**Table of maximum atomic spin moment, degree of spin polarisation near the Fermi level and density of states near the Fermi level for crystals that contain aluminium**

What follows is a table of maximum atomic spin moment, degree of spin polarisation near the Fermi level and density of states near the Fermi level for 6 crystals that contain aluminium, computed with SIESTA 5.4.2 at the LDA level. Structural relaxation was done in a separate, earlier step with PBE, and the values here were computed on the resulting structures. Unlike the other columns, the mean atomic mass is not calculated in these runs. It is derived from the formula alone.

```
crystal	structure	max. spin moment of an atom (μB)	degree of spin polarisation (%)	mean atomic mass (u)	DOS within 0.2 eV of the Fermi level (states/eV per atom)
Al3FeCo4	Im-3m	2.6	66.98	46.57	0.4
Mn2AlGa2	Cmmm	2.6	29.11	55.26	0.7
Al5Co3Rh2	P-6m2	1.9	12.59	51.75	0.9
Mn2AlP2	Cmmm	1.7	13.23	39.76	0.8
Y2AlFeO6	Fm-3m	0.9	99.95	35.66	0.4
Mn2AlB2	Cmmm	0.4	24.99	31.70	0.6
```

Looking at the maximum atomic spin moment and the mean atomic mass side by side, the two tend to increase together: a larger maximum atomic spin moment mostly comes with a higher mean atomic mass. An example that runs the other way is Al3FeCo4, whose maximum atomic spin moment of 2.6 μB is larger than the 1.9 μB of Al5Co3Rh2, while its mean atomic mass, 46.57 u, is lower than the 51.75 u found for Al5Co3Rh2.